### On the mean nearest-neighbour distance and surface energy of films that contain bromine

For 12 films that contain bromine, the mean nearest-neighbour distance and surface energy were calculated with PET-OMat-S using UPET 0.3.1, and the results are given in the following table.

```
crystal          crystal structure    film  mean nearest-neighbour distance (Å)  surface energy (J/m²)
LiBr(001)                rock salt  10.8 Å                                2.643                   0.09
ZnHgBiBr(11-20)               P3m1   4.7 Å                                2.680                   0.05
Na3I2Br(11-20)               P-6m2   6.5 Å                                2.987                   0.17
Sr2CuBr2O2(100)             I4/mmm   8.0 Å                                2.426                   0.73
K3I2Br(10-10)                P-3m1   8.6 Å                                3.309                   0.20
CrCuAsBr(11-20)                R3m   7.4 Å                                2.413                   0.11
NaAg4Br5(100)                 C2/m  17.9 Å                                2.792                   0.14
NaBr(001)                rock salt  12.1 Å                                2.982                   0.11
SrBr2(100)                    Pnma  11.5 Å                                3.095                   0.09
Hg2PBr(11-20)                  R3m   4.3 Å                                2.482                   0.02
WSBr(001)                    F-43m   5.0 Å                                2.501                   0.19
K2BrCl(110)                 P4/mmm   9.8 Å                                3.219                   0.10
```

The surface energy ranged from 0.02 J/m² for Hg2PBr(11-20) to 0.73 J/m² for Sr2CuBr2O2(100). No clear relation between the mean nearest-neighbour distance and the surface energy was apparent in this table. With almost the same mean nearest-neighbour distance (2.426 Å against 2.413 Å), Sr2CuBr2O2(100) and CrCuAsBr(11-20) still differed markedly in surface energy (0.73 J/m² against 0.11 J/m²).